The 6 cadmium-doped crystals that contain arsenic in the table below were treated with LDA in VASP 6.6.1, and their calculated change in volume per atom, substitution energy and distance to the site's neighbours are listed.

\begin{tabular}{lrrrrr}
\hline
crystal & crystal structure & defect & change in volume (\%) & substitution energy (eV) & mean distance to neighbours (Å) \\
\hline
Al2In2Sb3As & R3m & Cd-doped, cell of 32 atoms & -0.5 & 0.4 & 2.70 \\
Al2SbAs & R3m & Cd-doped, cell of 28 atoms & 0.6 & 0.8 & 2.65 \\
GaIn2AsP2 & P3m1 & Cd-doped, cell of 24 atoms & 1.5 & 1.1 & 2.56 \\
Al2AsP & P3m1 & Cd-doped, cell of 36 atoms & 0.8 & 1.6 & 2.56 \\
GaInAs2 & P3m1 & Cd-doped, cell of 32 atoms & -0.6 & 0.6 & 2.55 \\
Al4AsP3 & Amm2 & Cd-doped, −1.2\% biaxial strain in the (001) plane, cell of 32 atoms & 1.1 & 1.9 & 2.51 \\
\hline
\end{tabular}

Of the crystals considered, Cd-doped GaIn2AsP2 has the largest change in volume per atom, at 1.5 %, whereas Cd-doped GaInAs2, at -0.6 %, has the smallest. The change in volume per atom and the substitution energy broadly increase together across the table.

The comparison of Cd-doped Al2In2Sb3As with Cd-doped GaInAs2 runs counter to this trend. Although Cd-doped Al2In2Sb3As has the larger change in volume per atom of the two (-0.5 % against -0.6 %), its substitution energy is lower (0.4 eV against 0.6 eV). The 3 crystals that contain phosphorus have a mean change in volume per atom of 1.1 %, compared with -0.2 % for the remainder. Defect energies refer to neutral defects and to atoms exchanged with the pure elements.